For 10 crystals that contain gallium, we calculated the band gap and volume per atom with vdW-DF3-opt2, using Quantum ESPRESSO 7.5, and the results are collected in the table below. The mean atomic mass in the table is not a calculated result, but follows directly from the chemical formula.

| crystal | structure | band gap (eV) | volume per atom (Å³) | mean atomic mass (u) |
|---|---|---|---|---|
| Al3Ga2InSb6 | P3m1 | 0.0 | 30.4 | 89 |
| AlGaBiP | P3m1 | 0.0 | 25.9 | 84 |
| GaAgSe2 | P-4m2 | 0.0 | 25.0 | 84 |
| GaAuS2 | I-42d | 0.0 | 21.3 | 83 |
| Ga4BiP3 | P-43m | 0.0 | 23.1 | 73 |
| GaWS4 | C2/m | 0.0 | 18.7 | 64 |
| AlGaW2S8 | Cm | 0.0 | 18.5 | 60 |
| LiGaSeS | I2_12_12_1 | 2.4 | 21.5 | 47 |
| NaGaS2 | I-42d | 2.4 | 22.6 | 39 |
| Ga2O3 | R-3c | 2.5 | 9.8 | 37 |

There is a broad tendency for the mean atomic mass to be higher in crystals whose volume per atom is larger. Compare NaGaS2 with GaWS4. The volume per atom is larger for NaGaS2 (22.6 Å³ against 18.7 Å³), but the mean atomic mass of NaGaS2 is lower (39 u against 64 u). GaAuS2 and LiGaSeS have nearly the same volume per atom (21.3 Å³ and 21.5 Å³), but their mean atomic mass differs clearly, at 83 u and 47 u. Among these crystals, Al3Ga2InSb6 has the largest volume per atom at 30.4 Å³, while Ga2O3 has the smallest at 9.8 Å³.